**Change in volume per atom, distance to the site's neighbours and gap between filled and empty levels of point defects in crystals that contain carbon**

Using the unnamed code at the r2SCAN+rVV10 level, we obtained the change in volume per atom, distance to the site's neighbours and gap between filled and empty levels of 12 point defects in crystals that contain carbon, as listed below.

| crystal | crystal structure | defect | change in volume (%) | mean distance to neighbours (Å) | gap between filled and empty levels (eV) |
|---|---|---|---|---|---|
| C | diamond | Br-doped, cell of 54 atoms | 5.188 | 1.94 | 0.000 |
| HgCN2 | P2_1/c | Au-doped, cell of 32 atoms | 0.317 | 1.98 | 0.000 |
| Si3PbC4 | P3m1 | Ga-doped, cell of 32 atoms | -3.011 | 2.00 | 0.000 |
| Al4C3 | R-3m | Sb-doped, cell of 63 atoms | 3.940 | 2.44 | 0.000 |
| CuCSN | R3m | Ge-doped, cell of 52 atoms | 1.131 | 1.67 | 0.509 |
| Sc4C3 | I-43d | In-doped, cell of 28 atoms | 0.555 | 2.28 | 0.591 |
| SiC | P6_3mc | Fe-doped, cell of 48 atoms | 0.153 | 1.90 | 0.839 |
| Y2C3N6 | C2/m | Se-doped, cell of 33 atoms | 5.027 | 1.79 | 1.060 |
| TiSiC2 | R3m | Zr-doped, −1% biaxial strain in the (0001) plane, cell of 64 atoms | 0.477 | 2.13 | 1.452 |
| RbCOF3 | P2_1/c | N-doped, cell of 24 atoms | 1.129 | 1.30 | 1.679 |
| SrC2 | I4/mmm | Ba-doped, cell of 24 atoms | 2.703 | 3.00 | 1.902 |
| AgBC4N4 | P-43m | Al-doped, cell of 40 atoms | 5.437 | 1.95 | 4.255 |

No clear relation between distance to the site's neighbours and gap between filled and empty levels is apparent in this table. Of all entries, Ba-doped SrC2 has the largest distance to the site's neighbours (3.00 Å) and N-doped RbCOF3 the smallest (1.30 Å).